## Summary of volume per atom and band gap for crystals that contain chlorine

The table below lists the volume per atom and band gap of 8 crystals that contain chlorine, calculated at the PBEsol level with GPAW.

```
crystal   structure  volume per atom (Å³)  band gap (eV)
ZrTaCl6       Fm-3m                  28.8            0.0
MgCdAsCl      P-6m2                  24.9            0.0
KClO4         F-43m                  17.6            5.3
Cs4ZnCl6      Im-3m                  40.1            3.9
BaHCl        P4/nmm                  22.3            3.0
CuCl      rock salt                  15.8            0.4
CsLi2Cl3       Cmcm                  25.9            5.4
SrPCl          I4mm                  28.3            0.0
```

Comparing band gap with volume per atom across the table shows no obvious pattern.